# Crystals of space group Cm: band gap and effective electron mass

Quantum ESPRESSO calculations with WC gave the band gap and effective electron mass of the 9 crystals of space group Cm set out in the table. The crystal structures had been relaxed beforehand with PBE. The mean atomic mass is not a calculated result. It follows directly from the formula.

```
crystal	band gap (eV)	electron mass (mₑ)	mean atomic mass (u)
Bi2Sb2Te3Se3	0.601	0.133	128.1
LuGa2InO6	1.834	0.244	52.5
ScGa2InO6	1.798	0.254	39.5
ScAlGaInO6	2.625	0.322	35.2
Li2CuTeS3I	1.144	0.385	53.5
Sc2AlInO6	3.032	0.402	32.8
Lu2SiGeO7	4.247	0.432	51.1
HfGePb2N4	1.773	0.528	90.2
CuAu2TeS3I	0.549	0.553	101.0
```

Of the crystals listed, CuAu2TeS3I has the largest effective electron mass, at 0.553 mₑ, whilst Bi2Sb2Te3Se3 has the smallest, at 0.133 mₑ. No obvious pattern links the mean atomic mass of these crystals to their effective electron mass. The 3 crystals that contain gallium have a mean effective electron mass of 0.273 mₑ, against 0.406 mₑ for the others.